### Change in volume per atom and substitution energy across point defects in crystals that contain calcium

Here are 12 point defects in crystals that contain calcium, each with its change in volume per atom and substitution energy. The numbers come from calculations with MACE-MPA-0, run in MACE 0.3.16.

```
crystal     crystal structure                      defect  change in volume (%)  substitution energy (eV)
Ca3CdO4                  Cmmm   P-doped, cell of 32 atoms                 4.798                       6.2
CaLaAlO4                 I4mm  Zn-doped, cell of 35 atoms                 2.250                       5.3
Ca2AuN                   Cmcm   C-doped, cell of 32 atoms                 1.016                       3.4
CaS               zinc blende   P-doped, cell of 32 atoms                 0.684                       2.5
CaC2                     C2/m  Si-doped, cell of 72 atoms                 0.862                       2.4
CaCdF4                   R-3m  Al-doped, cell of 24 atoms                 1.435                       2.2
Ca3AsCl3                Pm-3m   S-doped, cell of 28 atoms                 0.815                       1.0
BaSrCa2Sn2             Pmn2_1   Y-doped, cell of 24 atoms                -0.545                       0.2
Ca2Au2Pb               P4/mbm  Bi-doped, cell of 30 atoms                 0.246                      -0.3
CaB6                    Pm-3m  Sr-doped, cell of 56 atoms                 0.490                      -0.3
CaMg2Bi2                P-3m1  Te-doped, cell of 30 atoms                -0.087                      -0.9
CaCdGeP2               P6_3mc  Al-doped, cell of 30 atoms                -1.830                      -1.2
```

The substitution energy and the change in volume per atom mostly move together. A higher substitution energy usually comes with a larger change in volume per atom. P-doped CaS and Al-doped CaCdF4 break the pattern. The substitution energy of P-doped CaS, 2.5 eV, is higher than the 2.2 eV of Al-doped CaCdF4. Even so, its change in volume per atom is smaller: 0.684 % against 1.435 %. The defects carry no charge. Their energies refer to atoms exchanged with the pure elements.